Here we look at 15 crystals that contain gallium. Their mean nearest-neighbour distance and formation energy were calculated with MACE-MPA-0 in MACE and are given in the table. The mean atomic mass simply follows from each formula and does not come from the calculations.

```
crystal            mean nearest-neighbour distance (Å)  formation energy (eV/atom)  mean atomic mass (u)
ScGa2BN4 (Pm)                                     1.77                       −0.70                  31.4
GaGeN2 (P6_3/mmc)                                 1.87                        0.31                  42.6
GaCuO2 (Pna2_1)                                   1.90                       −1.32                  41.3
Ga2PbO4 (Cc)                                      1.92                       −1.83                  58.7
Ga3InO6 (R3)                                      1.97                       −1.90                  42.0
Sc3AlGa2N6 (C2/m)                                 2.11                       −1.10                  32.1
Ga2InSbN2 (Imm2)                                  2.17                       −0.08                  67.3
GaBSb2 (P3m1)                                     2.40                        0.26                  81.0
LiGaSe2 (I-42d)                                   2.48                       −0.93                  58.7
GaAuTe2 (P3m1)                                    2.69                       −0.21                 130.5
HfTiGa2As2 (C2)                                   2.70                       −0.50                  85.9
TbGaAs (P-6m2)                                    2.75                       −0.69                 101.2
CeTi2Ga2Sb (P4mm)                                 2.77                       −0.31                  82.8
Li4GaIn2Sb (R-3m)                                 2.86                       −0.32                  56.1
Ga2AgAu (Heusler)                                 2.87                       −0.04                 111.1
```

On the whole, the mean atomic mass goes up with the mean nearest-neighbour distance: where the mean nearest-neighbour distance is larger, the mean atomic mass tends to be higher too. The tendency does not hold everywhere. Compare Li4GaIn2Sb and GaBSb2: the mean nearest-neighbour distance is 2.86 Å for Li4GaIn2Sb and 2.40 Å for GaBSb2, while the mean atomic mass is 56.1 u for Li4GaIn2Sb and 81.0 u for GaBSb2, so the mean atomic mass of Li4GaIn2Sb is lower.